**Calculated gap between filled and empty levels and maximum shift of a host atom for point defects in crystals that contain carbon**

For 11 point defects in crystals that contain carbon, the table gives the gap between filled and empty levels and maximum shift of a host atom as calculated with r2SCAN in the unnamed code.

```
crystal,crystal structure,defect,gap between filled and empty levels (eV),max. shift of a host atom (Å)
Si5SnC6,P3m1,"Si-on-Sn antisite, cell of 48 atoms",1.58,0.23
SrC2,I4/mmm,"C vacancy, cell of 47 atoms",0.00,0.38
Na2PtC2,P-3m1,"Na interstitial, cell of 31 atoms",0.00,0.43
NaCNO,R3m,"N vacancy, cell of 51 atoms",0.00,0.37
C,P6_3/mmc,"H interstitial, cell of 73 atoms",1.71,0.34
Si5GeC4,I-4,"Ge-on-Si antisite (4-fold site), cell of 40 atoms",1.19,0.08
Y2CS,R-3m,"Cu interstitial, cell of 29 atoms",0.00,0.23
CaCN2,R-3m,"C vacancy, cell of 51 atoms",1.74,0.59
SiC,wurtzite,"C-on-Si antisite, −0.75% biaxial strain in the (0001) plane, cell of 48 atoms",2.58,0.21
Si7SnC8,Pm,"C vacancy (site 6 of 8), cell of 31 atoms",0.00,0.22
Si4SnC5,P3m1,"Si-on-Sn antisite, cell of 40 atoms",1.34,0.24
```

At the top of the range of maximum shift of a host atom is the C vacancy in CaCN2 with 0.59 Å. At the bottom is the Ge-on-Si antisite in Si5GeC4 with 0.08 Å. Comparing the gap between filled and empty levels with the maximum shift of a host atom does not reveal any clear pattern here.